## Calculated density and volume per atom across crystals that contain hafnium

We computed density and volume per atom with PBEsol in VASP 6.6.1 for 8 crystals that contain hafnium, and the table gives the results. The mean atomic mass simply comes from the formula and is not an output of the calculations. Not every crystal in this list is known to be makeable, and some exist only on paper. Calculations of this kind cannot settle that.

| crystal | density (g/cm³) | volume per atom (Å³) | mean atomic mass (u) |
|---|---|---|---|
| ZrHf2Ge2O10 (R3m) | 8.30 | 10.05 | 50.23 |
| HfW2GeO8 (P4/mmm) | 10.24 | 10.09 | 62.23 |
| Zr4HfV2N7 (Cm) | 8.12 | 10.85 | 53.09 |
| Hf2NbCN2 (Immm) | 11.99 | 11.30 | 81.65 |
| ZrHfGe2N4 (Pmm2) | 7.91 | 12.36 | 58.88 |
| Hf3Ge3N8 (Pm) | 7.15 | 14.35 | 61.82 |
| CaHf2W2S6 (P4/mmm) | 7.61 | 18.98 | 87.01 |
| Hf3SnSe8 (P2) | 7.21 | 24.68 | 107.16 |

On the whole, a crystal with a higher density usually has a smaller volume per atom. The tendency does not hold for Hf2NbCN2 compared with ZrHf2Ge2O10. Although the density of Hf2NbCN2 is higher, at 11.99 g/cm³ against 8.30 g/cm³, its volume per atom of 11.30 Å³ is larger than the 10.05 Å³ of ZrHf2Ge2O10.

The mean atomic mass is 81.65 u for Hf2NbCN2 and 50.23 u for ZrHf2Ge2O10. These heavier atoms are what make Hf2NbCN2 the denser crystal, despite its larger volume per atom. Averaged over the 3 crystals that contain zirconium, the volume per atom is 11.09 Å³, compared with 15.88 Å³ for the rest.